Calculated elastic constant C33, bulk modulus, effective hole mass and elastic constant C11 of crystals of space group P-3m1

For each of 6 crystals of space group P-3m1, elastic constant C33, bulk modulus, effective hole mass and elastic constant C11 are given. These were obtained with PBEsol, run in the unnamed code.

| crystal | C33 (GPa) | bulk modulus (GPa) | hole mass (mₑ) | C11 (GPa) |
|---|---|---|---|---|
| ScGa2InO6 | 278.30 | 191 | 2.2 | 290.7 |
| Y2O3 | 181.41 | 151 | 0.9 | 258.9 |
| Gd2O3 | 169.99 | 145 | 1.0 | 246.1 |
| Ca2ZnO3 | 230.65 | 133 | 0.9 | 208.4 |
| Ba2MgS3 | 88.99 | 53 | 0.5 | 72.4 |
| SrCa2As2 | 44.23 | 39 | 0.5 | 72.2 |

Of all entries, ScGa2InO6 has the highest bulk modulus (191 GPa) and SrCa2As2 the lowest (39 GPa). The order by elastic constant C11 and the order by bulk modulus coincide for every crystal in the table.